Calculated volume per atom and density of crystals of space group R3m

The volume per atom and density listed here for 14 crystals of space group R3m are calculated values (PET-MAD-S 1.6, UPET 0.3.1). Unlike the other columns, the mean atomic mass is fixed by the formula alone.

\begin{tabular}{lrrr}
\hline
crystal & mean atomic mass (u) & volume per atom (Å³) & density (g/cm³) \\
\hline
MgTiNi2Bi2 & 101 & 19.0 & 8.851 \\
HfGe2N4 & 54 & 11.1 & 8.127 \\
GaIn4As3N2 & 78 & 21.7 & 5.978 \\
Cd5Te4Se & 115 & 33.9 & 5.638 \\
GaCdSbTe & 108 & 32.0 & 5.595 \\
GaIn4Sb5 & 114 & 33.8 & 5.592 \\
K2Ga3Cd3 & 78 & 24.8 & 5.225 \\
Ga2In3As3P2 & 77 & 25.1 & 5.105 \\
SiGe2Sn & 73 & 25.0 & 4.848 \\
Si3Ge5Sn2 & 68 & 24.2 & 4.691 \\
Nb2Si3C5 & 33 & 11.9 & 4.622 \\
Sr3TiMoO8 & 41 & 15.0 & 4.539 \\
Si3Ge5 & 56 & 21.8 & 4.263 \\
Al7GaP8 & 32 & 20.5 & 2.566 \\
\hline
\end{tabular}

The density is highest for MgTiNi2Bi2 (8.851 g/cm³) and lowest for Al7GaP8 (2.566 g/cm³). In this table, a higher density usually comes with a higher mean atomic mass. Not every pair fits. Although the density of HfGe2N4 is higher than that of K2Ga3Cd3 (8.127 g/cm³, 5.225 g/cm³), its mean atomic mass, 54 u, is lower than the 78 u of K2Ga3Cd3. Volume per atom: 24.8 Å³ for K2Ga3Cd3, 11.1 Å³ for HfGe2N4. This difference is why K2Ga3Cd3 is the less dense crystal, although its atoms are heavier. The same deviation occurs for MgTiNi2Bi2 and Cd5Te4Se. With 8.851 g/cm³ against 5.638 g/cm³, MgTiNi2Bi2 has the higher density, yet its mean atomic mass of 101 u is lower than the 115 u of Cd5Te4Se. Although its atoms are heavier, Cd5Te4Se is less dense than MgTiNi2Bi2. The reason is the volume per atom, 33.9 Å³ for Cd5Te4Se against 19.0 Å³ for MgTiNi2Bi2, since density is mean atomic mass over volume per atom. Si3Ge5Sn2 and Nb2Si3C5 have nearly the same density (4.691 g/cm³ and 4.622 g/cm³) but clearly different mean atomic masses (68 u and 33 u).